### Computed electron affinity, mean nearest-neighbour distance and band gap across films with (001) faces

The table lists electron affinity, mean nearest-neighbour distance and band gap for 9 films with (001) faces, calculated with PBEsol in ABINIT.

<table>
<tr><th>crystal</th><th>crystal structure</th><th>film</th><th>electron affinity (eV)</th><th>mean nearest-neighbour distance (Å)</th><th>band gap (eV)</th></tr>
<tr><td>Ti3S2O4(001)</td><td>–</td><td>7 Å, S at the surface</td><td>5.8</td><td>2.0097</td><td>1.077</td></tr>
<tr><td>Ti3Se2O4(001)</td><td>–</td><td>7 Å, Se at the surface</td><td>5.6</td><td>2.0345</td><td>0.630</td></tr>
<tr><td>TiO2(001)</td><td>–</td><td>7 Å, O at the surface</td><td>4.7</td><td>1.9225</td><td>1.582</td></tr>
<tr><td>TlI(001)</td><td>–</td><td>8 Å, Tl at the surface</td><td>2.9</td><td>3.1325</td><td>2.986</td></tr>
<tr><td>AlPO4(001)</td><td>P2_1</td><td>4.5 Å</td><td>2.6</td><td>1.5676</td><td>5.695</td></tr>
<tr><td>KI(001)</td><td>–</td><td>8 Å, K at the surface</td><td>2.0</td><td>3.3814</td><td>3.755</td></tr>
<tr><td>RbI(001)</td><td>–</td><td>8 Å, Rb at the surface</td><td>1.8</td><td>3.5547</td><td>3.816</td></tr>
<tr><td>LiI(001)</td><td>rock salt</td><td>8.9 Å</td><td>1.8</td><td>2.8790</td><td>4.251</td></tr>
<tr><td>CsI(001)</td><td>–</td><td>8 Å, Cs at the surface</td><td>1.5</td><td>3.7504</td><td>4.008</td></tr>
</table>

A larger electron affinity mostly comes with a smaller band gap. Exceptions exist, among them AlPO4(001) and RbI(001). The electron affinity of AlPO4(001) is larger (2.6 eV versus 1.8 eV), while its band gap is larger (5.695 eV versus 3.816 eV). The electron affinity is largest for Ti3S2O4(001), at 5.8 eV, and smallest for CsI(001), at 1.5 eV.